## Films that contain tungsten compared by surface energy and mean nearest-neighbour distance

Here we give calculated surface energy and mean nearest-neighbour distance for 10 films that contain tungsten. All values come from MACE-MPA-0 runs in MACE.

| crystal | crystal structure | film | surface energy (J/m²) | mean nearest-neighbour distance (Å) |
|---|---|---|---|---|
| TiCr2WC2(110) | P4mm | 4.3 Å | 2.29 | 1.9664 |
| TaWN2(11-20) | P3m1 | 4.6 Å | 1.27 | 1.9722 |
| Sr2MgWO6(100) | I4/m | 5.6 Å | 1.12 | 1.9864 |
| WP2(100) | C2/m | 14.9 Å | 1.61 | 2.4074 |
| AlFe2W(110) | Heusler | 6.2 Å | 2.30 | 2.4867 |
| VW2Si6(001) | Immm | 4.8 Å | 2.36 | 2.4977 |
| WMo4(100) | C2/m | 6.5 Å | 3.18 | 2.6387 |
| WMo2(010) | Fmmm | 11.1 Å | 2.94 | 2.7054 |
| W3Mo(010) | Cmmm | 9.0 Å | 3.17 | 2.7057 |
| NbW(010) | Cmme | 9.1 Å | 2.67 | 2.7454 |

In this set, the mean nearest-neighbour distance is largest for NbW(010) (2.7454 Å) and smallest for TiCr2WC2(110) (1.9664 Å). As the mean nearest-neighbour distance rises, the surface energy mostly rises too, though not in every case. Compare NbW(010) and WMo4(100): NbW(010) has the larger mean nearest-neighbour distance, 2.7454 Å against 2.6387 Å, yet its surface energy of 2.67 J/m² is lower than the 3.18 J/m² found for WMo4(100). Likewise, the surface energy of Sr2MgWO6(100) is lower than that of TiCr2WC2(110) (1.12 J/m² against 2.29 J/m²), even though Sr2MgWO6(100) has the larger mean nearest-neighbour distance, 1.9864 Å compared with 1.9664 Å. For TiCr2WC2(110) and Sr2MgWO6(100), the mean nearest-neighbour distance barely differs (1.9664 Å, 1.9864 Å), while the surface energy does (2.29 J/m², 1.12 J/m²).